For 15 crystals of three elements, we calculated the density and mean nearest-neighbour distance with SCAN, using VASP. The results are collected in the table. You do not need a calculation for the mean atomic mass: it is determined by the formula alone.

| crystal | structure | mean atomic mass (u) | density (g/cm³) | mean nearest-neighbour distance (Å) |
|---|---|---|---|---|
| CsMnSb | P4/nmm | 103.20 | 5.1 | 3.115 |
| Pb2TeS | P3m1 | 143.51 | 7.6 | 2.970 |
| InAgSn | half-Heusler | 113.80 | 7.4 | 2.924 |
| CsInCl3 | Fm-3m | 70.82 | 3.6 | 2.842 |
| Ti2NbAl6 | C222 | 38.95 | 3.9 | 2.708 |
| SrGa2Pt3 | P6/mmm | 135.38 | 12.7 | 2.658 |
| LiAl2Ir | Heusler | 63.28 | 7.9 | 2.585 |
| SrPbO2 | P4/mmm | 81.70 | 7.8 | 2.579 |
| NbGaFe2 | Heusler | 68.58 | 9.0 | 2.544 |
| Ga3AlAs4 | P-43m | 66.98 | 4.9 | 2.453 |
| CoNiSi2 | P4/mmm | 43.45 | 6.9 | 2.378 |
| FeRuSi4 | P4/mmm | 44.88 | 5.7 | 2.348 |
| MgSiP2 | I-42d | 28.58 | 2.3 | 2.319 |
| LiTaO3 | R3c | 47.18 | 7.5 | 1.925 |
| TiSiO4 | F-43m | 23.32 | 1.9 | 1.646 |

Crystals with a higher mean atomic mass tend to have a larger mean nearest-neighbour distance as well. One exception is Ga3AlAs4, whose mean atomic mass of 66.98 u is higher than the 38.95 u of Ti2NbAl6, whilst its mean nearest-neighbour distance, 2.453 Å, is smaller than 2.708 Å. The mean nearest-neighbour distance ranges from 1.646 Å for TiSiO4 to 3.115 Å for CsMnSb.